The table below contains 13 crystals that contain lithium, together with their volume per atom, formation energy and density as calculated in UPET 0.3.1 with PET-OMat-S. Unlike the other columns, the mean atomic mass is not calculated but taken from the formula.

```
crystal,mean atomic mass (u),volume per atom (Å³),formation energy (eV/atom),density (g/cm³)
NaLiS2 (P3m1),23.51,19.7,-0.86,1.98
Li4RhH4 (I4/m),14.97,8.8,-0.44,2.81
Li2ZrTi (Imma),38.24,20.3,0.10,3.13
LiSe (P6_3/mmc),42.96,19.5,-0.90,3.66
Li3Sc2AlAs3I3 (P31m),61.93,25.0,-0.92,4.11
LiGa (Fd-3m),38.33,15.1,-0.33,4.22
Li2TaSbS6 (R3),50.89,19.9,-0.65,4.25
LiMgGa2Ge2 (P3m1),52.66,18.8,-0.14,4.65
Li3Au (P4/mmm),54.45,19.4,-0.01,4.67
NaLi3Ge8N12 (Cm),33.04,11.7,-0.35,4.67
LiAsSe2 (R-3m),59.95,20.8,-0.52,4.78
LiCoAs (P4/nmm),46.93,14.3,-0.51,5.44
LiAu (CsCl type),101.95,15.2,-0.55,11.10
```

The density is highest for LiAu, at 11.10 g/cm³, and lowest for NaLiS2, at 1.98 g/cm³. As a general tendency, the mean atomic mass is higher where the density is higher.

An exception is found in LiCoAs and Li3Sc2AlAs3I3: although the density of LiCoAs is higher (5.44 g/cm³ against 4.11 g/cm³), its mean atomic mass is lower than that of Li3Sc2AlAs3I3 (46.93 u against 61.93 u). The heavier atoms of Li3Sc2AlAs3I3 would by themselves raise its density. Its volume per atom, however, is 25.0 Å³, against 14.3 Å³ for LiCoAs, and this is what makes Li3Sc2AlAs3I3 the less dense of the two.